Transverse speed of sound and Poisson's ratio of crystals that contain nitrogen

MACE-MPA-0+D3(BJ) calculations in MACE 0.3.16 gave the transverse speed of sound and Poisson's ratio listed here for 16 crystals that contain nitrogen.

```
crystal     structure  transverse speed of sound (km/s)  Poisson's ratio
Zr3Si3N8          P-6                               1.9           0.4328
HfGeN2O            Cm                               2.6           0.2779
YSc2N3           Immm                               5.5           0.1844
Sc2AlGa2N5       C2/m                               4.4           0.2939
Sc2AlInN4        Pmmm                               5.0           0.2378
Sc2AlInN4        P2/m                               5.0           0.2497
SiGe3Sn2N8         C2                               3.5           0.3219
HfSiN2O            Cc                               3.0           0.2578
InN          wurtzite                               2.8           0.3134
Hf2GeN2O3      Cmc2_1                               2.9           0.2895
Ga5BN6             R3                               4.1           0.2571
NbN            I4_1md                               4.7           0.3046
Sn3N4          P6_3/m                               2.5           0.3808
GaN          wurtzite                               4.1           0.2437
La2AsN          Fd-3m                               2.4           0.2905
AlN          wurtzite                               5.7           0.2481
```

- On the whole, the transverse speed of sound is lower where the Poisson's ratio is higher.
- One exception is NbN compared with HfSiN2O: a higher Poisson's ratio (0.3046 against 0.2578), but a higher transverse speed of sound (4.7 km/s against 3.0 km/s).
- With one element replaced by the next in its group, the transverse speed of sound goes down each time: AlN 5.7 km/s, GaN 4.1 km/s, InN 2.8 km/s.
- The Poisson's ratio of Sc2AlGa2N5 and of La2AsN is almost equal, 0.2939 and 0.2905, yet the transverse speed of sound differs clearly, 4.4 km/s against 2.4 km/s.
- Mean transverse speed of sound: 5.0 km/s for the 4 crystals that contain aluminium, 3.3 km/s for the others.